Films with (110) faces compared by minimum direct gap and surface energy

The table lists the minimum direct gap and surface energy of 14 films with (110) faces, calculated with LDA in the unnamed plane-wave code.

| crystal | crystal structure | film | minimum direct gap (eV) | surface energy (J/m²) |
|---|---|---|---|---|
| SiO2(110) | rutile | 8.9 Å | 3.65 | 1.727 |
| SiS2(110) | I-42d | 5.7 Å | 2.08 | 0.830 |
| K3Sb(110) | Fm-3m | 14.5 Å | 0.49 | 0.336 |
| AlAgTe2(110) | I-42d | 8.8 Å | 1.44 | 0.416 |
| GaSb(110) | zinc blende | 8.6 Å | 0.97 | 0.641 |
| Li2SiO3(110) | Cmc2_1 | 4.6 Å | 4.27 | 1.798 |
| AlN(110) | zinc blende | 9.2 Å | 2.99 | 2.609 |
| PbTe(110) | rock salt | 18.1 Å | 0.65 | 0.440 |
| In4Se3(110) | Pnnm | 9.3 Å | 0.27 | 0.485 |
| MgV2O6(110) | C2/m | 12.7 Å | 2.54 | 0.888 |
| CaF2(110) | fluorite | 3.8 Å | 6.20 | 0.713 |
| BN(110) | zinc blende | 11.5 Å | 2.85 | 3.477 |
| InSb(110) | zinc blende | 13.7 Å | 0.50 | 0.517 |
| TiO2(110) | rutile | 12.9 Å | 2.08 | 0.749 |

- The table shows a tendency for the surface energy to increase with the minimum direct gap.
- Compare CaF2(110) with BN(110): CaF2(110) has the larger minimum direct gap (6.20 eV versus 2.85 eV) but the lower surface energy (0.713 J/m² versus 3.477 J/m²).
- The mean minimum direct gap is 0.65 eV for the 3 crystals that contain antimony and 2.64 eV for all others.